**Crystals that contain tin: net spin moment per atom and degree of spin polarisation near the Fermi level**

Table lists 10 crystals that contain tin with net spin moment per atom and degree of spin polarisation near the Fermi level, calculated with revTPSS in VASP. Before the runs, all structures had been relaxed with PBE. Mean atomic mass: taken from the formula, not computed.

| crystal | structure | net moment per atom (μB) | degree of spin polarisation (%) | mean atomic mass (u) |
|---|---|---|---|---|
| VInSnC | P3m1 | 0.2 | 38.10 | 74.12 |
| Zr3Mn3Sn2 | P-6m2 | 1.2 | 2.43 | 84.49 |
| CoCu2Sn | P4/mmm | 0.1 | 5.82 | 76.18 |
| Ba2RuSnO6 | P4/mmm | 0.2 | 75.26 | 59.04 |
| Cr3Fe3Sn2 | P-6m2 | 0.9 | 24.96 | 70.12 |
| Sc3Mn3Sn2 | P-6m2 | 1.1 | 40.16 | 67.14 |
| FeCo2SnC | P4/mmm | 0.6 | 11.72 | 60.89 |
| CaRu2SnO6 | R32 | 0.3 | 53.67 | 45.69 |
| Ta3Mn3Sn2 | P-6m2 | 0.7 | 13.42 | 118.14 |
| MnFe5Ge2Sn2 | Cm | 1.1 | 4.46 | 71.68 |

Where the mean atomic mass is higher, the degree of spin polarisation near the Fermi level is mostly lower. Exception: VInSnC has the higher mean atomic mass (74.12 u vs 60.89 u for FeCo2SnC), but its degree of spin polarisation near the Fermi level is higher (38.10 % vs 11.72 %). The highest degree of spin polarisation near the Fermi level belongs to Ba2RuSnO6 (75.26 %) and the lowest to Zr3Mn3Sn2 (2.43 %).